Using PBEsol within the unnamed code, we calculated the maximum atomic spin moment and distance to the site's neighbours of 10 bismuth-doped crystals. The results are collected in the table.

| crystal | crystal structure | defect | max. spin moment of an atom (μB) | mean distance to neighbours (Å) |
|---|---|---|---|---|
| MnNiF4 | Cmmm | Bi-doped, cell of 24 atoms | 4.096 | 2.284 |
| TiV3O8 | C2/m | Bi-doped, cell of 36 atoms | 0.796 | 2.248 |
| Sr2VO4 | I4/mmm | Bi-doped, cell of 35 atoms | 0.510 | 2.218 |
| BaTe | rock salt | Bi-doped, cell of 32 atoms | 0.388 | 3.511 |
| Ga2TeSe2 | I4_1md | Bi-doped, cell of 30 atoms | 0.325 | 2.712 |
| MgSe | zinc blende | Bi-doped, cell of 54 atoms | 0.305 | 2.804 |
| MgPSe3 | – | Bi-doped, sheet, cell of 40 atoms | 0.229 | 2.582 |
| SiO2 | C2/c | Bi-doped, cell of 24 atoms | 0.199 | 2.108 |
| SbS2 | – | Bi-doped, sheet, cell of 30 atoms | 0.181 | 2.915 |
| Si2GeO6 | C2 | Bi-doped, cell of 36 atoms | 0.147 | 2.088 |

Among the crystals considered, Bi-doped BaTe has the largest distance to the site's neighbours (3.511 Å), while Bi-doped Si2GeO6 has the smallest (2.088 Å). The maximum atomic spin moment and the distance to the site's neighbours do not appear to be correlated in any systematic way for these crystals.